### Longitudinal speed of sound and density for a set of crystals that contain arsenic

This data set holds 10 crystals that contain arsenic with their longitudinal speed of sound and density, all calculated with r2SCAN using GPAW 26.7.0.

```
crystal,longitudinal speed of sound (km/s),density (g/cm³)
CdGeAs2 (I-42d),4.33,5.5
Ga3SbAs2 (I-4m2),4.77,5.4
AlInAsP (P3m1),5.36,4.2
CdSnAs2 (I-42d),4.01,5.6
InAs (rock salt),4.14,6.9
ZnSiAs2 (I-42d),5.52,4.7
ZnAlAsS (R3m),5.75,3.9
GaAs (NiAs type),4.18,6.3
Ga3InAs4 (P-43m),4.84,5.3
Ga3SbAs2 (P3m1),4.70,5.4
```

Where the density was higher, the longitudinal speed of sound was mostly lower. Not every pair followed it. InAs had a higher density than CdSnAs2 (6.9 g/cm³ against 5.6 g/cm³), but a longitudinal speed of sound of 4.14 km/s, which was higher than the 4.01 km/s of CdSnAs2.